Crystals that contain oxygen, calculated density of states near the Fermi level, Fermi velocity, maximum atomic spin moment and degree of spin polarisation near the Fermi level

We calculated the density of states near the Fermi level, Fermi velocity, maximum atomic spin moment and degree of spin polarisation near the Fermi level of 6 crystals that contain oxygen with LDA, using CP2K. The results are collected in the table. Structure relaxation had been done in advance, with PBEsol.

```
crystal  structure  DOS within 0.2 eV of the Fermi level (states/eV per atom)  mean Fermi velocity (×10⁵ m/s)  max. spin moment of an atom (μB)  degree of spin polarisation (%)
MnO       P4_2/mmc                                                      0.575                           2.852                               3.4                              0.7
MnFeSO         R3m                                                      0.851                           2.869                               4.0                             25.9
MgMnO2      P4/mmm                                                      0.291                           3.505                               3.3                             44.6
MgFeO2      P4/mmm                                                      0.417                           4.083                               2.7                             59.0
FeO       P4_2/mmc                                                      0.973                           1.722                               2.1                             67.0
MgCoO2      P4/mmm                                                      0.724                           2.766                               1.5                             75.0
```

In most cases, the crystals with the larger maximum atomic spin moment showed the lower degree of spin polarisation near the Fermi level. Comparing MnFeSO with MnO gave an exception. MnFeSO had a larger maximum atomic spin moment, 4.0 μB against 3.4 μB, and still a degree of spin polarisation near the Fermi level that was higher, 25.9 % against 0.7 %. MnFeSO came out with the largest maximum atomic spin moment, 4.0 μB, while MgCoO2 had the smallest maximum atomic spin moment, 1.5 μB. We split the table into the 3 crystals that contain manganese and the rest. Their mean maximum atomic spin moments were 3.6 μB and 2.1 μB.